We calculated the density and mean nearest-neighbour distance of 9 crystals of two elements at the optB88-vdW+U level with VASP 6.6.1. The values are listed in the table below. Unlike the other columns, the mean atomic mass is obtained from the formula alone and not from the calculations.

```
crystal            density (g/cm³)  mean atomic mass (u)  mean nearest-neighbour distance (Å)
HgO (zinc blende)            9.752                 108.3                                 2.29
SnO2 (fluorite)              7.398                  50.2                                 2.22
CeO2 (fluorite)              6.888                  57.4                                 2.38
Ni3N4 (Fd-3m)                6.410                  33.2                                 1.83
CdO (zinc blende)            6.342                  64.2                                 2.22
Ni3O4 (Fd-3m)                6.303                  34.3                                 1.88
Cu2O (Pn-3m)                 6.085                  47.7                                 1.85
In2O (Pn-3m)                 5.993                  81.9                                 2.23
MgO (zinc blende)            2.781                  20.2                                 1.98
```

On the whole, the mean atomic mass tends to be higher where the mean nearest-neighbour distance is larger. The trend does not hold for CeO2 and In2O. The mean nearest-neighbour distance is larger for CeO2 (2.38 Å) than for In2O (2.23 Å), but the mean atomic mass of CeO2, 57.4 u, is lower than the 81.9 u of In2O. CeO2 shows the largest mean nearest-neighbour distance of all entries, 2.38 Å. At the other end of the range lies Ni3N4, with 1.83 Å.